For 12 crystals of two elements, the lattice thermal conductivity at 300 K, bulk modulus and elastic constant C11 were calculated with PET-OMAD-S+D3(BJ), using UPET. The results are given in the table below.

| crystal | structure | lattice thermal conductivity at 300 K (W/(m K)) | bulk modulus (GPa) | C11 (GPa) |
|---|---|---|---|---|
| ZrO2 | P4_2/nmc | 7 | 192.0 | 376.43 |
| AlN | wurtzite | 333 | 202.3 | 383.05 |
| BP | zinc blende | 476 | 165.8 | 308.19 |
| SrS | rock salt | 13 | 57.0 | 136.45 |
| InP | zinc blende | 58 | 71.0 | 97.00 |
| ZnO | wurtzite | 42 | 148.6 | 199.18 |
| GaAs | zinc blende | 35 | 69.8 | 102.66 |
| InSb | zinc blende | 14 | 37.1 | 54.98 |
| BaCl2 | fluorite | 3 | 35.6 | 53.16 |
| SrCl2 | fluorite | 3 | 42.0 | 78.83 |
| AlSb | zinc blende | 45 | 56.4 | 83.25 |
| GeO2 | rutile | 45 | 235.4 | 285.23 |

In most cases, the crystals with a higher elastic constant C11 are also those with a higher bulk modulus. An exception is found in ZrO2 and GeO2: although the elastic constant C11 of ZrO2 is higher (376.43 GPa against 285.23 GPa), its bulk modulus is lower than that of GeO2 (192.0 GPa against 235.4 GPa).